For 10 crystals that contain tin, the Young's modulus, density and volume per atom were calculated with PET-OMat-S. The calculations were performed with UPET, and the results are collected in the table. The column for the mean atomic mass contains no calculated results, since this quantity is determined by the formula.

```
crystal             Young's modulus (GPa)  density (g/cm³)  volume per atom (Å³)  mean atomic mass (u)
Zn2SiSnN4 (Pc)                        215             5.69                12.168                 41.70
Ti6SiSnB (P-6)                        196             5.18                15.835                 49.42
HfSnS4 (Imma)                          60             4.91                23.982                 70.91
Sn2PbC3 (P3m1)                        184             7.72                17.240                 80.11
Co3Cu2AgSn2 (Pmm2)                    109             9.37                14.386                 81.15
SiGe2Sn3 (Imm2)                        77             5.04                29.074                 88.25
ScNbSn2 (Pmn2_1)                       89             7.01                22.222                 93.82
Ge4SnTe4S (R3m)                        44             5.66                27.904                 95.17
Y2InPdSn4 (P4/mmm)                     52             7.52                24.108                109.24
Y2Au2GeSn (P3m1)                      106             9.36                22.565                127.18
```

Where the Young's modulus is higher, the volume per atom is mostly smaller. Counter to this tendency, the volume per atom of SiGe2Sn3 (29.074 Å³) is larger than that of Y2InPdSn4 (24.108 Å³), even though the Young's modulus of SiGe2Sn3 is higher (77 GPa vs 52 GPa). The Young's modulus ranges from 44 GPa for Ge4SnTe4S to 215 GPa for Zn2SiSnN4. Averaged over the 3 crystals that contain silicon, the Young's modulus is 163 GPa. For the other crystals, the average is 92 GPa.